## Sheets that contain tungsten: electron affinity and ionisation energy

For 6 sheets that contain tungsten, the table gives the electron affinity and ionisation energy. These are calculated values, obtained with r2SCAN in GPAW. Structures were relaxed with PBE first, and the properties were then calculated on those fixed structures with a different method.

```
crystal,electron affinity (eV),ionisation energy (eV)
WO2,5.180,6.7
WS2,3.998,5.9
WMo3Se8,5.293,5.3
WTeSe,3.683,5.0
WMoTe4,3.800,4.9
WTe2,3.657,4.8
```

The largest electron affinity in the table belongs to WMo3Se8, at 5.293 eV. At the other end, WTe2 has the smallest electron affinity, at 3.657 eV. There is a general tendency for a higher ionisation energy to go with a larger electron affinity. Do not expect it to hold for every pair. The trend does not hold for WO2 compared with WMo3Se8. Although WO2 has the higher ionisation energy, 6.7 eV against 5.3 eV, its electron affinity of 5.180 eV is smaller than the 5.293 eV of WMo3Se8.